### Films with (11-20) faces: band gap, electron affinity and ionisation energy

Calculated with HISS in the unnamed code, the band gap, electron affinity and ionisation energy of 15 films with (11-20) faces are collected in the table below. Before these calculations, all structures were relaxed with HSE06.

| crystal | crystal structure | film | band gap (eV) | electron affinity (eV) | ionisation energy (eV) |
|---|---|---|---|---|---|
| SrTa2O6(11-20) | P-31m | 7.9 Å | 6.65 | 2.60 | 9.3 |
| La2MgHfO6(11-20) | R-3 | 5.7 Å | 5.52 | 1.44 | 7.0 |
| CoAs2O6(11-20) | P-31m | 7.2 Å | 4.57 | 4.75 | 9.3 |
| ZnSe(11-20) | R3m | 4.0 Å | 3.94 | 2.91 | 6.9 |
| La2MgMnO6(11-20) | R-3 | 11.0 Å | 3.84 | 3.76 | 7.6 |
| ZrZnN2(11-20) | P3m1 | 8.2 Å | 3.66 | 1.50 | 5.2 |
| Zn2Cd2SeS3(11-20) | R3m | 10.0 Å | 3.10 | 3.70 | 6.8 |
| In2O3(11-20) | R-3c | 11.0 Å | 2.87 | 5.32 | 8.2 |
| ZnAlPS(11-20) | R3m | 5.7 Å | 2.23 | 4.18 | 6.4 |
| SrMg2As2(11-20) | P-3m1 | 8.8 Å | 2.15 | 2.67 | 4.8 |
| In4AsP3(11-20) | P3m1 | 10.5 Å | 2.13 | 3.71 | 5.8 |
| ZnTe(11-20) | P6_422 | 5.0 Å | 2.10 | 3.49 | 5.6 |
| InHgPSe(11-20) | R3m | 8.4 Å | 2.00 | 4.11 | 6.1 |
| RbGaSbH(11-20) | P3m1 | 6.5 Å | 1.78 | 2.47 | 4.2 |
| Al2Ga3SbP4(11-20) | R3m | 5.9 Å | 0.92 | 4.79 | 5.7 |

Ionisation energy and band gap tend to rise together here: a larger band gap mostly comes with a higher ionisation energy. Against the tendency, ZrZnN2(11-20) has a larger band gap than InHgPSe(11-20) (3.66 eV against 2.00 eV) and still an ionisation energy that is lower, 5.2 eV against 6.1 eV. A mean ionisation energy of 8.3 eV is found for the 5 crystals that contain oxygen, against 5.8 eV for the others.